With MACE-MPA-0 in MACE 0.3.16, the minimum optical phonon frequency, lattice parameter a, Poisson's ratio and transverse speed of sound were calculated for 6 crystals of space group P4/nbm. The results are listed in the table.

```
crystal	min. optical phonon at Γ (cm⁻¹)	a (Å)	Poisson's ratio	transverse speed of sound (km/s)
LaIn6	17	6.67	0.38	1.318
LaSi6	29	5.65	0.38	2.568
LaAl6	39	5.97	0.36	2.601
CsErSe4	40	6.24	0.30	1.743
HfGeO4	116	5.12	0.35	3.070
ZrGeO4	141	5.18	0.35	3.475
```

Of these crystals, 3 contain lanthanum. Their mean Poisson's ratio is 0.37. For the others, it is 0.33. Crystals with a higher Poisson's ratio mostly have a lower minimum optical phonon frequency. This is a tendency, not a strict rule. Against this tendency, the minimum optical phonon frequency of ZrGeO4 (141 cm⁻¹) is higher than that of CsErSe4 (40 cm⁻¹), although ZrGeO4 has a higher Poisson's ratio (0.35 against 0.30).